# Distance to the site's neighbours and substitution energy of point defects in crystals that contain sulfur

Listed below are the distance to the site's neighbours and substitution energy of 11 point defects in crystals that contain sulfur. The values were calculated with VASP at the r2SCAN+D3(BJ) level.

```
crystal	crystal structure	defect	mean distance to neighbours (Å)	substitution energy (eV)
Hf2SeS3	P3m1	In-doped, cell of 24 atoms	2.614	4.8
TaS2	R-3m	Sb-doped, cell of 24 atoms	2.567	3.6
Hf2Se3S	P-3m1	As-doped, cell of 36 atoms	2.636	2.9
TaWSeS3	P3m1	Sb-doped, cell of 24 atoms	2.753	2.3
Sn4Se7S	Pm	P-doped, cell of 24 atoms	2.589	2.1
TiS3	P2_1/m	Te-doped, cell of 32 atoms	2.369	1.0
TiMoS4	P-6m2	Se-doped, cell of 24 atoms	2.536	0.4
Sb2AsS2	C2/m	Bi-doped, cell of 30 atoms	2.859	0.3
SnS2	CdI2 type	Br-doped, cell of 27 atoms	2.859	0.2
BiSbTe2S	R3m	Pb-doped, cell of 35 atoms	3.067	-0.2
HfTiS4	P-3m1	Sc-doped, cell of 24 atoms	2.543	-0.3
```

For the crystals considered here, distance to the site's neighbours and substitution energy vary largely independently of each other.

The defects considered are neutral, and the pure elements serve as reference for the exchanged atoms in their energies.